**Films with (110) faces, work function and density of states near the Fermi level from calculation**

This table gives work function and density of states near the Fermi level for 9 films with (110) faces, all values calculated with vdW-DF-cx in VASP 6.6.1. The calculations use structures relaxed earlier with r2SCAN.

```
crystal	crystal structure	film	work function (eV)	DOS within 0.2 eV of the Fermi level (states/eV per atom)
PtRu(110)	P4/mmm	11.4 Å	5.467	1.47
ZnRu2Ge(110)	P4/mmm	6.3 Å	4.852	1.23
InAs(110)	rock salt	12.0 Å	4.760	0.56
Hf2TiC3(110)	I4/mmm	11.3 Å	4.314	0.15
ZrTi2CN2(110)	I4mm	8.7 Å	3.042	0.28
AlPt(110)	CsCl type	10.8 Å	4.917	0.36
HfAl(110)	Cmcm	12.3 Å	3.370	0.93
AlRu2W(110)	Heusler	8.6 Å	4.841	0.68
NiRu(110)	P4/mmm	5.4 Å	4.992	1.65
```

The work function broadly follows the density of states near the Fermi level: crystals whose density of states near the Fermi level is higher mostly have a larger work function. Although the density of states near the Fermi level of HfAl(110) is higher than that of AlPt(110) (0.93 states/eV per atom against 0.36 states/eV per atom), its work function is smaller (3.370 eV against 4.917 eV).